Lattice parameter a and effective electron mass for crystals of space group F-43m that contain oxygen: calculated values

The following table holds calculated values of the lattice parameter a and effective electron mass for 13 crystals of space group F-43m that contain oxygen. The calculations were done with PBE in VASP 6.6.1.

| crystal | a (Å) | electron mass (mₑ) |
|---|---|---|
| Zn4SiSnO8 | 8.53 | 0.23 |
| TlClO4 | 7.78 | 0.79 |
| BaSrHfTiO6 | 8.16 | 0.65 |
| CaSeO4 | 7.49 | 0.42 |
| LaHfAlPbO6 | 7.95 | 0.85 |
| MgZnGa4O8 | 8.46 | 0.25 |
| BaLiBiTeO6 | 8.06 | 0.31 |
| LaTiAlSnO6 | 7.75 | 1.50 |
| SrMgTaAlO6 | 7.75 | 0.37 |
| GeSnO4 | 8.45 | 0.28 |
| KLaMgTeO6 | 7.99 | 0.39 |
| MgAl4CdO8 | 8.33 | 0.33 |
| ZnGa4CdO8 | 8.62 | 0.20 |

Of all crystals listed, ZnGa4CdO8 has the largest lattice parameter a, at 8.62 Å, and CaSeO4 the smallest, at 7.49 Å. Where the effective electron mass is larger, the lattice parameter a is mostly smaller.

This does not hold for BaSrHfTiO6 and SrMgTaAlO6. The effective electron mass of BaSrHfTiO6 is larger (0.65 mₑ against 0.37 mₑ), but its lattice parameter a is larger, at 8.16 Å against 7.75 Å. A mean lattice parameter a of 8.54 Å is found for the 3 crystals that contain zinc, compared with 7.97 Å for the rest.